**Point defects in crystals that contain niobium: defect formation energy and density of states near the Fermi level**

For 13 point defects in crystals that contain niobium, the table gives the defect formation energy and density of states near the Fermi level as calculated with PBE+D3(BJ) in GPAW 26.7.0.

```
crystal	crystal structure	defect	defect formation energy (eV)	DOS within 0.4 eV of the Fermi level (states/eV per atom)
NbWS4	P-6m2	W vacancy, cell of 23 atoms	6.334	0.667
Nb2W2Se3S5	P3m1	S vacancy (site 5 of 5), cell of 35 atoms	3.876	0.408
ScNbSe2S2	P3m1	S-on-Se antisite (next to 3 Sc), cell of 24 atoms	-0.164	0.701
NbW3Se8	Pmm2	Nb-on-Se antisite (site 2 of 4), cell of 24 atoms	3.172	0.192
NbMoSe2S2	P3m1	O interstitial, −0.8% biaxial strain in the (0001) plane, cell of 25 atoms	-0.784	0.237
NbMo3S8	Pmm2	S vacancy (site 3 of 4), cell of 23 atoms	2.966	0.208
NbW3SeS7	P3m1	Se-on-S antisite (site 2 of 7), cell of 36 atoms	0.531	0.192
Ta2NbTe4Se2	Cm	Se-on-Ta antisite (6-fold site), cell of 27 atoms	2.308	0.414
TaNbSeS3	P3m1	Nb vacancy, cell of 23 atoms	5.942	0.614
NbAs2	I4/mmm	As-on-Nb antisite, cell of 27 atoms	4.276	0.441
TaNb3Se8	P3m1	Ta interstitial, cell of 37 atoms	-0.945	0.502
NbPBr	P-6m2	P-on-Nb antisite (next to 6 P), −0.75% biaxial strain in the (0001) plane, cell of 24 atoms	2.019	0.519
NbWSe2S2	P-6m2	W interstitial, cell of 25 atoms	1.386	0.379
```

In this table, the density of states near the Fermi level and the defect formation energy show no clear relation. Defect energies are for neutral defects, with atoms exchanged with the pure elements.